Mean nearest-neighbour distances of crystals of space group P2/m

The table below collects the mean nearest-neighbour distances for 10 crystals of space group P2/m, computed with PET-OMAD-S in UPET. As for the mean atomic mass, that's read straight off the formula rather than computed.

| crystal | mean nearest-neighbour distance (Å) | mean atomic mass (u) |
|---|---|---|
| YAl5N6 | 2.04 | 25.65 |
| ZrTi3O8 | 1.97 | 30.23 |
| Sc8AlInN10 | 2.20 | 32.08 |
| InAlN2 | 2.13 | 42.45 |
| TiTaAl8 | 2.79 | 44.47 |
| Al6Cu2Ir | 2.49 | 53.47 |
| PtSnS4 | 2.40 | 73.67 |
| MgInTe2I | 2.87 | 104.25 |
| In4Cu3Au | 2.59 | 105.86 |
| Pb6Te5Se | 3.16 | 163.35 |

If we look down the mean nearest-neighbour distance column, Pb6Te5Se has the largest mean nearest-neighbour distance, 3.16 Å, while ZrTi3O8 has the smallest mean nearest-neighbour distance, 1.97 Å. As a rough rule in this table, a higher mean atomic mass goes along with a larger mean nearest-neighbour distance, with some exceptions. Take PtSnS4 and TiTaAl8, though. The mean atomic mass of PtSnS4 is higher, 73.67 u to 44.47 u, but its mean nearest-neighbour distance, at 2.40 Å, is smaller than the 2.79 Å of TiTaAl8.